## Computed values for crystals that contain beryllium: minimum direct gap, density and mean nearest-neighbour distance

The following data cover 14 crystals that contain beryllium. Their minimum direct gap, density and mean nearest-neighbour distance were calculated with LDA, using SIESTA. The mean atomic mass requires no calculation, being determined by the formula.

| crystal | structure | minimum direct gap (eV) | mean atomic mass (u) | density (g/cm³) | mean nearest-neighbour distance (Å) |
|---|---|---|---|---|---|
| BePbSeS | P3m1 | 0.4 | 81.81 | 5.9 | 2.299 |
| Be2Cd4Te3Se3 | P3m1 | 0.3 | 90.61 | 5.8 | 2.479 |
| ZnBeTeSe | Pmm2 | 1.6 | 70.24 | 5.5 | 2.459 |
| Be2SbI | P3m1 | 0.8 | 66.67 | 4.7 | 2.390 |
| Mg2ZnBeTe4 | R3m | 1.9 | 79.18 | 4.6 | 2.599 |
| Be2AsI | P3m1 | 2.5 | 54.96 | 4.5 | 2.239 |
| BeSe | wurtzite | 4.8 | 43.99 | 4.4 | 2.202 |
| ZnBe3O4 | Pm | 3.9 | 19.55 | 4.1 | 1.665 |
| MgBe3O4 | Pm | 5.6 | 14.42 | 3.0 | 1.657 |
| Li2Be2GeS | P4mm | 0.9 | 22.77 | 2.9 | 2.357 |
| Li2Be2CS | P4mm | 2.0 | 12.66 | 2.1 | 2.053 |
| LiBeP | P4/nmm | 1.6 | 15.64 | 2.1 | 2.309 |
| BeSO4 | F-43m | 6.1 | 17.51 | 2.0 | 1.487 |
| Li2Be2SiS | P4mm | 0.9 | 15.34 | 2.0 | 2.346 |

On the whole, a larger mean nearest-neighbour distance goes with a smaller minimum direct gap. One departure from the tendency involves Mg2ZnBeTe4 and BePbSeS. Although Mg2ZnBeTe4 has the larger mean nearest-neighbour distance of the two, at 2.599 Å against 2.299 Å, its minimum direct gap of 1.9 eV is larger than the 0.4 eV of BePbSeS. At 6.1 eV, the minimum direct gap of BeSO4 is the largest in the table. The minimum direct gap of Be2Cd4Te3Se3, at 0.3 eV, is the smallest. Averaged over the 3 crystals that contain oxygen, the minimum direct gap is 5.2 eV. For the others the mean is 1.6 eV.